**Crystals of space group P4mm that contain chlorine: lattice parameter a, density and formation energy**

Calculated values (MACE-MPA-0+D3(BJ), MACE) of the lattice parameter a, density and formation energy are listed for 6 crystals of space group P4mm that contain chlorine.

```
crystal     a (Å)  density (g/cm³)  formation energy (eV/atom)
Li2ICl       4.62             3.22                       -1.70
CsTlICl      4.90             4.58                       -1.51
Cu2ICl       3.89             5.62                       -0.36
Ag2ICl       4.69             6.30                       -0.46
PrBiTe2Cl2   4.49             6.74                       -1.35
Au2ICl       4.08             9.18                       -0.08
```

Formation energy and lattice parameter a mostly run opposite: a higher formation energy usually means a smaller lattice parameter a. Counterexample: CsTlICl and Li2ICl. Formation energy: -1.51 eV/atom and -1.70 eV/atom. Lattice parameter a: 4.90 Å and 4.62 Å. So CsTlICl has the higher formation energy and yet the larger lattice parameter a. The largest lattice parameter a belongs to CsTlICl, at 4.90 Å. The smallest belongs to Cu2ICl, at 3.89 Å.